Each row gives density, lattice parameter b and mean nearest-neighbour distance for one of 9 crystals of space group P2/m that contain sulfur. The values come from MACE-MPA-0+D3(BJ) calculations in MACE 0.3.16.

```
crystal    density (g/cm³)  b (Å)  mean nearest-neighbour distance (Å)
W2SeS3                 8.1  3.178                                 2.43
ZrHf3S8                5.6  3.606                                 2.54
ZrHfS4                 5.1  3.615                                 2.54
ZrSn3S8                4.4  3.651                                 2.57
SnSeS                  5.3  3.725                                 2.63
As4Te4SeS              5.8  3.934                                 2.78
Bi2SeS2                7.0  4.048                                 2.80
Sb4Te4SeS              6.2  4.172                                 2.95
Bi4Te4SeS              7.7  4.254                                 3.03
```

Where the mean nearest-neighbour distance is larger, the lattice parameter b is mostly larger too. Splitting the table, the 3 crystals that contain tellurium average 4.120 Å in lattice parameter b. The others average 3.637 Å. Down the group, with only one element changed, the lattice parameter b rises steadily: As4Te4SeS 3.934 Å, Sb4Te4SeS 4.172 Å, Bi4Te4SeS 4.254 Å. Bi4Te4SeS and W2SeS3 mark the two ends of the lattice parameter b range. The value is 4.254 Å for Bi4Te4SeS and 3.178 Å for W2SeS3.